# Notes on shear modulus, elastic constant C33 and lattice parameter c in crystals of space group R-3

Below are 10 crystals of space group R-3 with their shear modulus, elastic constant C33 and lattice parameter c. All values were calculated in the unnamed code at the rVV10 level.

| crystal | shear modulus (GPa) | C33 (GPa) | c (Å) |
|---|---|---|---|
| Na2ReCl6 | 6.24 | 27 | 16.85 |
| Cu2SnCl6 | 9.24 | 30 | 17.82 |
| SiSbTe3 | 13.90 | 31 | 21.37 |
| ZrCu2Cl6 | 8.34 | 33 | 17.88 |
| MgAsSe3 | 16.26 | 34 | 20.34 |
| CdPSe3 | 15.52 | 34 | 20.02 |
| CdAsSe3 | 14.20 | 34 | 20.30 |
| ScSiSe3 | 19.01 | 38 | 19.94 |
| ZnSiSe3 | 16.71 | 40 | 18.87 |
| Li2ReCl6 | 11.52 | 55 | 17.11 |

The highest shear modulus in the table is that of ScSiSe3 (19.01 GPa), the lowest that of Na2ReCl6 (6.24 GPa). In crystals whose shear modulus is higher, the elastic constant C33 is mostly higher. Against the trend, MgAsSe3 has an elastic constant C33 of 34 GPa, lower than the 55 GPa of Li2ReCl6, even though its shear modulus of 16.26 GPa is higher than the 11.52 GPa of Li2ReCl6. Mean shear modulus: 8.84 GPa for the 4 crystals that contain chlorine, 15.93 GPa for the rest.